Below are 9 crystals of space group R3m. Their band gaps were computed at the HSE06 level with VASP 6.6.1. The geometries used here come from an earlier relaxation with r2SCAN. The mean atomic mass is not a calculated result. It follows directly from the chemical formula.

| crystal | mean atomic mass (u) | band gap (eV) |
|---|---|---|
| YAlO3 | 32.8 | 4.597 |
| In4As3P | 89.4 | 0.576 |
| Si3Sn | 50.7 | 0.685 |
| Ga7Sb2As4P | 75.9 | 0.437 |
| Zn3Hg2TeS4 | 85.3 | 0.000 |
| B2SbP | 43.6 | 0.972 |
| Ga3In2SbAs4 | 86.0 | 0.269 |
| Zn3Be2TeS4 | 47.0 | 2.374 |
| GaIn3As4 | 89.2 | 0.323 |

Look at the column for the band gap. Its largest entry, 4.597 eV, is that of YAlO3. Its smallest entry, 0.000 eV, is that of Zn3Hg2TeS4. Compare any two crystals in the table. In most cases, the one with the larger band gap has the lower mean atomic mass.

In4As3P and Zn3Hg2TeS4 run against this tendency. Although In4As3P has the larger band gap (0.576 eV, compared with 0.000 eV for Zn3Hg2TeS4), its mean atomic mass of 89.4 u is higher than the 85.3 u of Zn3Hg2TeS4. Of the crystals in the table, 4 contain arsenic. Their average band gap is 0.401 eV. For the remaining crystals the average is 1.726 eV.